The table holds 7 crystals of four elements. It lists their band gaps. Quantum ESPRESSO was used to compute these with PBEsol. The crystal structures were relaxed beforehand with PBE. The column for mean atomic mass needs no calculation. It follows directly from the formula.

```
crystal     structure  band gap (eV)  mean atomic mass (u)
Cd5Hg3SeS7        R3m           0.00                  91.7
Sc3V3Tl2C2      P-4m2           0.00                  72.0
Hf2TiNbO8       P-4m2           0.00                  52.1
AlB2AsP2         P3m1           0.46                  30.9
BaSrTi2O6      P4/mmm           1.74                  41.7
Sc2GaInO6          Cm           3.12                  37.0
YScSi2O7         C2/m           4.49                  27.5
```

The 4 crystals that contain oxygen have a mean band gap of 2.34 eV. The remaining crystals average 0.15 eV. Crystals with a higher mean atomic mass mostly have a smaller band gap. This is a tendency, not a strict rule. An exception: BaSrTi2O6 has a mean atomic mass of 41.7 u, above the 30.9 u of AlB2AsP2. Its band gap, 1.74 eV, is larger than the 0.46 eV of AlB2AsP2.